Below are 12 crystals with the hcp structure with their lattice parameter c, basal-plane Drude plasma energy and elastic constant C13. The values come from PBEsol calculations in VASP.

```
crystal,c (Å),basal-plane Drude plasma energy (eV),C13 (GPa)
Sc,5.084,3.2,29.97
Y,5.589,3.5,24.14
Ti,4.592,3.9,81.99
Zr,5.119,4.0,72.41
Hf,4.989,4.2,73.97
K,7.717,4.2,1.70
Pd,4.563,6.6,146.00
Fe,3.840,6.7,166.56
Re,4.442,7.1,245.86
Tc,4.355,7.7,205.18
Os,4.311,8.1,250.09
Ir,4.408,8.6,257.77
```

The elastic constant C13 ranges from 1.70 GPa for K to 257.77 GPa for Ir. Crystals with a higher elastic constant C13 mostly have a smaller lattice parameter c. Ir and Fe go against this: Ir has the higher elastic constant C13 (257.77 GPa against 166.56 GPa), yet its lattice parameter c is larger (4.408 Å against 3.840 Å).